The table below gives the effective electron mass, density and volume per atom of 9 crystals of space group R3m, calculated with revTPSS in VASP. The mean atomic mass requires no calculation, being determined by the formula.

\begin{tabular}{lrrrr}
\hline
crystal & electron mass (mₑ) & density (g/cm³) & mean atomic mass (u) & volume per atom (Å³) \\
\hline
ZrGe2SnO6 & 0.695 & 5.344 & 45 & 14.019 \\
Y3AlInN5 & 0.381 & 6.110 & 48 & 13.006 \\
GaAlP2 & 0.336 & 3.221 & 40 & 20.449 \\
ZrSnPb2O6 & 0.333 & 8.318 & 72 & 14.380 \\
Al2AsP & 0.310 & 3.052 & 40 & 21.746 \\
MgGaInO4 & 0.232 & 5.462 & 39 & 11.851 \\
ZnCdTe2 & 0.086 & 5.663 & 108 & 31.739 \\
GaAlAs2 & 0.075 & 4.472 & 62 & 22.886 \\
GaAlSb2 & 0.046 & 4.851 & 85 & 29.118 \\
\hline
\end{tabular}

- On the whole, a larger effective electron mass goes with a smaller volume per atom.
- One departure from the tendency involves GaAlP2 and MgGaInO4. Although GaAlP2 has the larger effective electron mass of the two, at 0.336 mₑ against 0.232 mₑ, its volume per atom of 20.449 Å³ is larger than the 11.851 Å³ of MgGaInO4.
- The values of effective electron mass span the interval between GaAlSb2, with 0.046 mₑ, and ZrGe2SnO6, with 0.695 mₑ.